I calculated the mean nearest-neighbour distance and minimum optical phonon frequency of 11 crystals that contain tin with PBE in GPAW 26.7.0. The results are in the table.

```
crystal      structure  mean nearest-neighbour distance (Å)  min. optical phonon at Γ (cm⁻¹)
GeSn2Te2Se       P-3m1                                 3.03                              −58
Ge5Sn7            P3m1                                 2.67                               26
SiSn2Pb           P3m1                                 2.71                               27
TiSnPb2O6         Amm2                                 2.05                               27
Ge7Sn             Amm2                                 2.52                               45
Si3Sn           Pmn2_1                                 2.42                               53
Si2GeSn           P3m1                                 2.49                               57
V3Sn             Pm-3n                                 2.56                               87
Li2MnSn        Heusler                                 2.79                              113
Ti3Sn       Cu3Au type                                 2.94                              158
SnO2          fluorite                                 2.22                              293
```

The minimum optical phonon frequency does not follow the mean nearest-neighbour distance in any clear way in this set. If you see a negative number among the phonon frequencies, that is an imaginary frequency, so the structure would not be stable in this form.